Band gap and surface energy in a set of films with (100) faces that contain phosphorus

This table collects PBE results for the band gap and surface energy of 13 films with (100) faces that contain phosphorus. I performed the calculations with Quantum ESPRESSO.

```
crystal           crystal structure    film  band gap (eV)  surface energy (J/m²)
Ga2SbP(100)                  Pmn2_1   4.1 Å           1.62                  0.345
Ga3In2P5(100)                  Imm2   8.0 Å           1.43                  0.636
Mg3PN(100)                     Pnma   5.9 Å           1.34                  0.944
Ga2In3As2P3(100)               Imm2   4.1 Å           1.22                  0.432
Ga3SbAsP(100)                  Imm2   4.1 Å           0.84                  0.414
Ga2In3P5(100)                 I-4m2   6.1 Å           0.51                  0.674
AlGa2P2N(100)                  Imm2   7.3 Å           0.48                  0.766
Ga3Sb2P(100)                  I-4m2   8.5 Å           0.35                  0.461
NbAsP(100)                     C2/m  16.1 Å           0.00                  1.469
GaRu2P(100)                    P2_1   4.8 Å           0.00                  1.340
CoAsP(100)                     P2_1  10.4 Å           0.00                  0.990
NbP(100)                     I4_1md   6.7 Å           0.00                  2.568
AlGa4P5(100)                    I-4   4.4 Å           0.00                  1.214
```

At the upper end of the surface energy values lies NbP(100) with 2.568 J/m². At the lower end lies Ga2SbP(100) with 0.345 J/m². Across the table, the band gap and the surface energy broadly move in opposite directions. An exception: Mg3PN(100) has a larger band gap than Ga3Sb2P(100) (1.34 eV against 0.35 eV), yet its surface energy of 0.944 J/m² is higher than the 0.461 J/m² of Ga3Sb2P(100). The mean surface energy is 0.698 J/m² for the 9 crystals that contain gallium and 1.493 J/m² for those that do not.